Crystals of space group P3m1: mean nearest-neighbour distance, effective electron mass, band gap and effective hole mass

Calculations with LAK in VASP give the mean nearest-neighbour distance, effective electron mass, band gap and effective hole mass of the 9 crystals of space group P3m1 listed here.

| crystal | mean nearest-neighbour distance (Å) | electron mass (mₑ) | band gap (eV) | hole mass (mₑ) |
|---|---|---|---|---|
| TiSiC2 | 1.9421 | 0.791 | 1.336 | 1.782 |
| HfTi2SiC4 | 2.0014 | 0.737 | 1.197 | 1.550 |
| HfSiC2 | 1.9811 | 0.692 | 1.440 | 1.036 |
| ZrSiC2 | 1.9908 | 0.562 | 1.245 | 0.806 |
| ScBiO3 | 2.2473 | 0.415 | 2.065 | 0.547 |
| InB2PN2 | 1.6786 | 0.228 | 0.757 | 0.327 |
| Zn2SeS | 2.3979 | 0.188 | 2.330 | 0.422 |
| AlIn3N4 | 2.0695 | 0.108 | 0.813 | 0.308 |
| In2BN3 | 1.8769 | 0.107 | 0.614 | 0.292 |

The band gap generally follows the mean nearest-neighbour distance. A larger mean nearest-neighbour distance usually comes with a larger band gap, though not in every case. AlIn3N4 and TiSiC2 go against this tendency. The mean nearest-neighbour distance of AlIn3N4 is larger (2.0695 Å against 1.9421 Å), while its band gap is smaller: 0.813 eV against 1.336 eV. The 3 crystals that contain indium have a mean band gap of 0.728 eV, compared with 1.602 eV for the others.